## Calculated values of maximum gap near the Fermi level and maximum atomic spin moment for point defects in crystals that contain silicon

The table below lists the maximum gap near the Fermi level and maximum atomic spin moment of 10 point defects in crystals that contain silicon. All values were calculated with r2SCAN in GPAW.

```json
[
  {"crystal": "TiSi4C5", "crystal structure": "Cm", "defect": "C vacancy (site 4 of 5), cell of 29 atoms", "max. gap near the Fermi level (eV)": 0.6, "max. spin moment of an atom (μB)": 0.4},
  {"crystal": "Sr2SiCN4", "crystal structure": "C2/m", "defect": "Sb-doped, cell of 32 atoms", "max. gap near the Fermi level (eV)": 1.1, "max. spin moment of an atom (μB)": 0.1},
  {"crystal": "SiC", "crystal structure": "wurtzite", "defect": "Si vacancy, cell of 35 atoms", "max. gap near the Fermi level (eV)": 1.3, "max. spin moment of an atom (μB)": 0.2},
  {"crystal": "Hf3Si3N8", "crystal structure": "C2", "defect": "N vacancy (site 3 of 4), cell of 27 atoms", "max. gap near the Fermi level (eV)": 1.3, "max. spin moment of an atom (μB)": 0.3},
  {"crystal": "SiS2", "crystal structure": "I-42d", "defect": "Li-doped, cell of 24 atoms", "max. gap near the Fermi level (eV)": 1.4, "max. spin moment of an atom (μB)": 0.3},
  {"crystal": "MgSiN2", "crystal structure": "I-42d", "defect": "Sb-doped, cell of 40 atoms", "max. gap near the Fermi level (eV)": 1.6, "max. spin moment of an atom (μB)": 0.2},
  {"crystal": "Si2GeN4", "crystal structure": "Pm", "defect": "Sb-doped, cell of 28 atoms", "max. gap near the Fermi level (eV)": 1.8, "max. spin moment of an atom (μB)": 0.2},
  {"crystal": "Al2SiO5", "crystal structure": "Pnma", "defect": "P-doped, cell of 32 atoms", "max. gap near the Fermi level (eV)": 2.5, "max. spin moment of an atom (μB)": 0.3},
  {"crystal": "SiGeO4", "crystal structure": "Cmmm", "defect": "Ta-doped, cell of 24 atoms", "max. gap near the Fermi level (eV)": 2.8, "max. spin moment of an atom (μB)": 0.7},
  {"crystal": "SiO2", "crystal structure": "I-42d", "defect": "F-doped, cell of 24 atoms", "max. gap near the Fermi level (eV)": 4.9, "max. spin moment of an atom (μB)": 0.2}
]
```

Of all crystals in the table, F-doped SiO2 has the largest maximum gap near the Fermi level, at 4.9 eV. The smallest maximum gap near the Fermi level belongs to the C vacancy in TiSi4C5, at 0.6 eV. Within this set, knowing the maximum gap near the Fermi level of a crystal says little about its maximum atomic spin moment. For the 3 crystals that contain oxygen, the mean maximum gap near the Fermi level is 3.4 eV. It is 1.3 eV for all other crystals.